Computed band gap and volume per atom for a set of crystals of space group P-4m2 that contain arsenic

This entry collects the band gap and volume per atom of 13 crystals of space group P-4m2 that contain arsenic. The values are results of WC calculations performed with GPAW. Unlike the other columns, the mean atomic mass requires no calculation, being fixed by the formula.

\begin{tabular}{lrrr}
\hline
crystal & band gap (eV) & volume per atom (Å³) & mean atomic mass (u) \\
\hline
In3AgAs2Se2 & 0.000 & 27.8 & 95.01 \\
Ga2SbAs & 0.000 & 25.7 & 84.03 \\
GaInAs2 & 0.000 & 25.5 & 83.60 \\
AlInAs2 & 0.625 & 25.3 & 72.91 \\
Sc3AgAs2Se2 & 0.999 & 27.0 & 68.82 \\
Al3GaSb2As2 & 0.767 & 25.8 & 68.00 \\
Al2SbAs & 0.643 & 25.9 & 62.66 \\
Al3AgAs2Se2 & 0.966 & 23.6 & 62.08 \\
GaAlAs2 & 0.962 & 23.0 & 61.64 \\
Ga2AsP & 0.926 & 21.8 & 61.34 \\
Al3GaAs2P2 & 1.397 & 21.7 & 45.31 \\
Al3GaAs2N2 & 0.416 & 16.1 & 41.07 \\
Al2AsP & 1.115 & 21.7 & 39.96 \\
\hline
\end{tabular}

Crystals with a larger band gap tend, on the whole, to have a lower mean atomic mass. The tendency does not hold for Sc3AgAs2Se2 and Al3GaAs2N2. With a band gap of 0.999 eV, Sc3AgAs2Se2 lies above Al3GaAs2N2 at 0.416 eV, yet the mean atomic mass of Sc3AgAs2Se2 is higher, with 68.82 u against 41.07 u.